Minimum direct gaps across crystals that contain tantalum

Using VASP with mTASK, we computed the minimum direct gaps of 11 crystals that contain tantalum. The table summarizes the results. All crystal structures used here come from an earlier relaxation with r2SCAN. Mean atomic masses come from the chemical formulas, not from the calculations.

```
crystal,mean atomic mass (u),minimum direct gap (eV)
LiTa2AgO6 (R3),57.3,3.2
KTaO2 (P6_3/mmc),63.0,2.2
LiTa2AgSe6 (R3),95.1,1.2
Li2TaBiO6 (R3),50.0,2.6
LiTa2AgS6 (R3),66.9,1.5
Ba2TaBiO6 (R-3),76.1,3.6
Ba2TaAlO6 (Fm-3m),57.9,4.8
Sr2TaAlO6 (Fm-3m),47.9,4.9
Ca2TaAlO6 (Fm-3m),38.4,4.9
Ta3NbO10 (P1),56.8,4.2
LiTaO2 (P6_3/mmc),55.0,2.4
```

Crystals with a higher mean atomic mass tend to have a smaller minimum direct gap. Compare Ba2TaAlO6 and Li2TaBiO6: Ba2TaAlO6 has the higher mean atomic mass, 57.9 u against 50.0 u, yet its minimum direct gap of 4.8 eV is larger than the 2.6 eV found for Li2TaBiO6. The 3 crystals that contain aluminium have a mean minimum direct gap of 4.9 eV, the others 2.6 eV. The mean atomic mass of LiTa2AgO6 is 57.3 u and that of Ba2TaAlO6 is 57.9 u, nearly equal, but the minimum direct gaps differ clearly, 3.2 eV versus 4.8 eV.